**A table of substitution energy and distance to the site's neighbours for point defects in crystals that contain gallium**

For 15 point defects in crystals that contain gallium I computed the substitution energy and distance to the site's neighbours with PBEsol in VASP 6.6.1. The table gives the results.

```
crystal      crystal structure                             defect  substitution energy (eV)  mean distance to neighbours (Å)
Hf2GaSb3                 P-4m2         Hg-doped, cell of 24 atoms                       0.9                           2.9239
GaIn2Sb3                  P3m1         Hg-doped, cell of 24 atoms                       0.5                           2.7597
AlGaSbAs                  Pmm2         Sn-doped, cell of 32 atoms                       0.8                           2.7418
Ga4In3P7                    Cm         Pb-doped, cell of 28 atoms                       1.6                           2.6697
GaP                   wurtzite         Sn-doped, cell of 36 atoms                       1.7                           2.5424
GaAlAs2                   P3m1         Mg-doped, cell of 32 atoms                       0.7                           2.5381
GaB3SbAs3                 Pmm2         Ge-doped, cell of 32 atoms                       0.9                           2.5345
Ga2SbAs                    R3m          S-doped, cell of 28 atoms                       0.2                           2.5176
AlGa3P2N2                 P3m1         Se-doped, cell of 32 atoms                       0.5                           2.4771
AlGa2In2P5                 R3m         Ti-doped, cell of 30 atoms                      −0.2                           2.3842
AlGaInN3                  Imm2         Cd-doped, cell of 30 atoms                       2.1                           2.1969
AlGa5N6                   P3m1          P-doped, cell of 48 atoms                       2.8                           2.1776
Al2GaInO6                   Cm         Co-doped, cell of 30 atoms                       6.1                           2.0712
AlGaO3                       –  Sn-doped, sheet, cell of 35 atoms                       2.9                           2.0425
Al3Ga2In3N8               P3m1         Si-doped, cell of 48 atoms                      −0.5                           1.8000
```

I find no clear link between the substitution energy and the distance to the site's neighbours in this set. At the top of the range in substitution energy is Co-doped Al2GaInO6 with 6.1 eV, at the bottom Si-doped Al3Ga2In3N8 with −0.5 eV. Defect energies here are for neutral defects, with atoms exchanged with the pure elements.